### Defect formation energy, outward shift of the neighbours and maximum shift of a host atom of point defects in crystals that contain titanium: calculated values

Calculations with PBEsol in VASP were made for 9 point defects in crystals that contain titanium, and the defect formation energy, outward shift of the neighbours and maximum shift of a host atom obtained from them are listed below.

```
crystal      crystal structure                                             defect  defect formation energy (eV)  mean outward shift of neighbours (Å)  max. shift of a host atom (Å)
TiPt3Si4                    Pm         Pt vacancy (site 1 of 3), cell of 31 atoms                         2.077                                −0.088                            0.3
Ti2Ni             antifluorite                Ni-on-Ti antisite, cell of 24 atoms                        −0.403                                 0.108                            0.2
HfTi3O8                   C222          O vacancy (site 1 of 3), cell of 35 atoms                         5.663                                 0.057                            0.2
TiNbCN                     R3m                        N vacancy, cell of 27 atoms                         2.125                                 0.070                            0.1
Ti3TaAl8                    Cm         Al vacancy (site 1 of 5), cell of 23 atoms                         1.907                                −0.024                            0.1
SrTiO3        cubic perovskite                       Sr vacancy, cell of 39 atoms                         8.720                                 0.080                            0.1
NaTi2O4                 spinel                       Na vacancy, cell of 27 atoms                         1.642                                −0.016                            0.1
Hf3Ti4TaSi8                 Pm  Hf-on-Ti antisite (site 3 of 4), cell of 32 atoms                        −0.089                                 0.042                            0.1
TiTaB4                  P6/mmm                       Ta vacancy, cell of 23 atoms                         2.879                                −0.039                            0.0
```

The values of the outward shift of the neighbours spanned the range between the Pt vacancy in TiPt3Si4, with −0.088 Å, and the Ni-on-Ti antisite in Ti2Ni, with 0.108 Å. In this table, knowing the outward shift of the neighbours of a crystal said little about its maximum shift of a host atom. Only neutral defects were considered, with energies defined for exchange of atoms with the pure elements.